**Calculated values of band gap and effective electron mass across crystals of three elements**

Each row of the table corresponds to one of 13 crystals of three elements and gives its band gap and effective electron mass. The values were calculated with MS2 using GPAW.

```
crystal	structure	band gap (eV)	electron mass (mₑ)
BaSnO3	cubic perovskite	1.2	0.2
InAgO2	R-3m	0.3	0.3
Na3LiBr4	P-43m	5.0	0.4
Na4HI3	Pm-3m	3.6	0.4
KAuSe	Cmcm	2.1	0.4
MgSiAs2	I-42d	1.6	0.3
HfSnO3	cubic perovskite	1.7	0.2
LuBO3	R-3c	5.3	0.5
TaInPt	half-Heusler	1.1	0.3
BeGeAs2	I-42d	1.0	0.3
BAsO4	I-4	5.0	0.7
HfPbO3	cubic perovskite	2.4	0.3
CsAuSe	Cmcm	2.0	0.4
```

Among the crystals listed, the largest band gap belongs to LuBO3 (5.3 eV) and the smallest band gap to InAgO2 (0.3 eV). Looking at the effective electron mass and the band gap side by side, the two tend to increase together: a larger effective electron mass mostly comes with a larger band gap. One departure from this trend is InAgO2: its effective electron mass of 0.3 mₑ is larger than that of HfSnO3 (0.2 mₑ), yet its band gap, 0.3 eV, is smaller than the 1.7 eV of HfSnO3.